**Films that contain nitrogen compared by band gap, density of states near the Fermi level and mean nearest-neighbour distance**

GPAW 26.7.0 calculations at the LDA level gave the band gap, density of states near the Fermi level and mean nearest-neighbour distance of 6 films that contain nitrogen shown in the table.

| crystal | crystal structure | film | band gap (eV) | DOS within 0.2 eV of the Fermi level (states/eV per atom) | mean nearest-neighbour distance (Å) |
|---|---|---|---|---|---|
| WN(11-20) | WC type | 4.3 Å | 0.0 | 0.630 | 2.07 |
| ZrTiN2(110) | P4/mmm | 6.6 Å | 0.0 | 0.441 | 2.12 |
| TiN(001) | rock salt | 10.4 Å | 0.0 | 0.409 | 2.05 |
| ZrN(10-10) | NiAs type | 10.9 Å | 0.0 | 0.394 | 2.21 |
| HfTiN2(11-20) | P-6m2 | 6.0 Å | 0.0 | 0.656 | 2.02 |
| TaN(11-20) | WC type | 5.8 Å | 0.0 | 0.574 | 2.08 |

A higher density of states near the Fermi level usually goes together with a smaller mean nearest-neighbour distance in this table. This does not hold for TaN(11-20) and TiN(001): TaN(11-20) has the higher density of states near the Fermi level of the two, 0.574 states/eV per atom compared with 0.409 states/eV per atom, while its mean nearest-neighbour distance of 2.08 Å is larger than the 2.05 Å of TiN(001). With 2.21 Å, ZrN(10-10) has the largest mean nearest-neighbour distance in the table, while HfTiN2(11-20) has the smallest, 2.02 Å.